### Calculated density of states near the Fermi level and work function of films with (010) faces

For each of 16 films with (010) faces the table gives density of states near the Fermi level and work function from r2SCAN+rVV10 calculations run in VASP. The calculations use structures relaxed previously with r2SCAN.

| crystal | crystal structure | film | DOS within 0.2 eV of the Fermi level (states/eV per atom) | work function (eV) |
|---|---|---|---|---|
| NbW(010) | Cmme | 4.5 Å | 1.20 | 4.62 |
| CoNiSi2(010) | Pmc2_1 | 5.8 Å | 0.70 | 4.36 |
| HfTi2CN2(010) | Immm | 8.8 Å | 0.31 | 2.93 |
| NiPtSi2(010) | Pmc2_1 | 17.3 Å | 0.41 | 4.76 |
| NiSi(010) | Pmmn | 9.8 Å | 0.34 | 5.05 |
| TiPtGe2(010) | Pmc2_1 | 6.4 Å | 0.55 | 4.84 |
| Ta2NbCN2(010) | Amm2 | 18.3 Å | 0.32 | 4.63 |
| NiGe(010) | Pnma | 6.9 Å | 0.47 | 4.73 |
| WMoSi3Ge(010) | Amm2 | 9.1 Å | 0.44 | 4.36 |
| Ti2Ni2SiGe(010) | P2_1/m | 7.3 Å | 0.90 | 4.56 |
| CoPtSiGe(010) | Pmc2_1 | 12.1 Å | 0.32 | 4.71 |
| PdPtSi2(010) | P2_1/m | 5.3 Å | 0.39 | 4.82 |
| TiSi(010) | Cmmm | 12.3 Å | 0.64 | 3.62 |
| HfTaNbC3(010) | Imm2 | 9.0 Å | 0.23 | 3.47 |
| TaNbAsP(010) | Imm2 | 6.8 Å | 0.47 | 4.87 |
| HfTiN2(010) | Pmmn | 4.4 Å | 0.43 | 2.83 |

The density of states near the Fermi level is highest for NbW(010) (1.20 states/eV per atom) and lowest for HfTaNbC3(010) (0.23 states/eV per atom). No pattern connecting work function and density of states near the Fermi level emerges from this table. Close in work function (4.62 eV, 4.63 eV), NbW(010) and Ta2NbCN2(010) are clearly apart in density of states near the Fermi level (1.20 states/eV per atom, 0.32 states/eV per atom).